Calculations with PET-MAD-S 1.6 in UPET 0.3.1 provide the density and volume per atom of the 12 crystals of space group Cm shown in the table below. It should be kept in mind that the mean atomic mass is determined by the formula, not by the calculations.

```json
[
  {"crystal": "Al2In2As3P", "mean atomic mass (u)": 67.4, "density (g/cm³)": 4.493, "volume per atom (Å³)": 24.9},
  {"crystal": "BaPbBiSbS6", "mean atomic mass (u)": 86.8, "density (g/cm³)": 5.418, "volume per atom (Å³)": 26.6},
  {"crystal": "Al3InB2N6", "mean atomic mass (u)": 25.1, "density (g/cm³)": 3.578, "volume per atom (Å³)": 11.7},
  {"crystal": "Nb6AsP5", "mean atomic mass (u)": 65.6, "density (g/cm³)": 6.708, "volume per atom (Å³)": 16.2},
  {"crystal": "Al6AsP5", "mean atomic mass (u)": 32.6, "density (g/cm³)": 2.594, "volume per atom (Å³)": 20.9},
  {"crystal": "La4SeS3O4", "mean atomic mass (u)": 66.2, "density (g/cm³)": 5.566, "volume per atom (Å³)": 19.8},
  {"crystal": "Zn2SeS", "mean atomic mass (u)": 60.4, "density (g/cm³)": 4.743, "volume per atom (Å³)": 21.2},
  {"crystal": "Al4GaSbP4", "mean atomic mass (u)": 42.3, "density (g/cm³)": 3.193, "volume per atom (Å³)": 22.0},
  {"crystal": "AlGaIn4N6", "mean atomic mass (u)": 53.3, "density (g/cm³)": 6.388, "volume per atom (Å³)": 13.9},
  {"crystal": "Ge2TeS", "mean atomic mass (u)": 76.2, "density (g/cm³)": 5.087, "volume per atom (Å³)": 24.9},
  {"crystal": "TaVSb2O10", "mean atomic mass (u)": 45.4, "density (g/cm³)": 5.725, "volume per atom (Å³)": 13.2},
  {"crystal": "K4AgAuSbAs", "mean atomic mass (u)": 82.2, "density (g/cm³)": 4.287, "volume per atom (Å³)": 31.9}
]
```

Of the crystals listed, K4AgAuSbAs has the largest volume per atom, at 31.9 Å³, and Al3InB2N6 the smallest volume per atom, at 11.7 Å³. As a rule, though with some exceptions, the crystals with a larger volume per atom are also those with a higher mean atomic mass. One departure concerns Al4GaSbP4 and Nb6AsP5. With a volume per atom of 22.0 Å³, Al4GaSbP4 exceeds Nb6AsP5 (16.2 Å³), while its mean atomic mass, at 42.3 u, is lower than that of Nb6AsP5, at 65.6 u. With a volume per atom of 20.9 Å³, Al6AsP5 closely matches Zn2SeS (21.2 Å³), but the mean atomic mass of Al6AsP5, 32.6 u, is clearly distinct from the 60.4 u of Zn2SeS.

Calculations such as these do not indicate whether all of the crystals can be made. Certain of them exist solely on paper.